Table of transverse speed of sound, longitudinal speed of sound and shear modulus for crystals that contain gallium

The table below holds the transverse speed of sound, longitudinal speed of sound and shear modulus for 10 crystals that contain gallium. All values are computed with PET-OMat-S in UPET.

| crystal | structure | transverse speed of sound (km/s) | longitudinal speed of sound (km/s) | shear modulus (GPa) |
|---|---|---|---|---|
| Ga2HgSe4 | I-4 | 1.795 | 3.12 | 18.42 |
| Li2AlGaTe2Se2 | P1 | 1.950 | 3.57 | 15.26 |
| Al2GaInSb4 | Cm | 2.263 | 4.01 | 24.36 |
| Ga8Sb7P | P3m1 | 2.362 | 4.03 | 29.01 |
| AlGaIn2SbAs3 | Pmm2 | 2.385 | 4.22 | 28.35 |
| Sc3AlGa4As8 | Pm | 1.950 | 4.29 | 15.91 |
| MnGaPtOs | R3m | 2.203 | 4.50 | 71.56 |
| Ga4SbP3 | P-43m | 3.027 | 5.15 | 40.81 |
| VGaPb2O6 | P4/mmm | 2.978 | 5.44 | 76.27 |
| GaAlN2 | P-4m2 | 4.991 | 8.49 | 115.24 |

As a rule, the longitudinal speed of sound is higher where the shear modulus is higher, though not in every case. Al2GaInSb4 has a higher shear modulus than Sc3AlGa4As8 (24.36 GPa against 15.91 GPa), yet its longitudinal speed of sound is lower (4.01 km/s against 4.29 km/s). In this table GaAlN2 reaches the highest longitudinal speed of sound, 8.49 km/s, while Ga2HgSe4 has the lowest longitudinal speed of sound, 3.12 km/s.